# Crystals with the fcc structure: volume per atom and density

Here we look at 9 crystals with the fcc structure. For each one, revPBE calculations in the unnamed plane-wave code gave the volume per atom and density shown in the table.

| crystal | volume per atom (Å³) | density (g/cm³) |
|---|---|---|
| Ca | 43.93 | 1.5 |
| Te | 28.84 | 7.3 |
| Sb | 27.89 | 7.2 |
| Ga | 19.50 | 5.9 |
| Ag | 18.40 | 9.7 |
| Ti | 17.81 | 4.5 |
| Pt | 15.84 | 20.5 |
| Si | 14.57 | 3.2 |
| Cr | 12.09 | 7.1 |

There is no clear tendency between volume per atom and density among these crystals. To find a density, divide the mean atomic mass in u by the volume per atom in Å³, then multiply by 1.6605. The result is in g/cm³. Pt has the highest density, 20.5 g/cm³, and Ca the lowest, 1.5 g/cm³.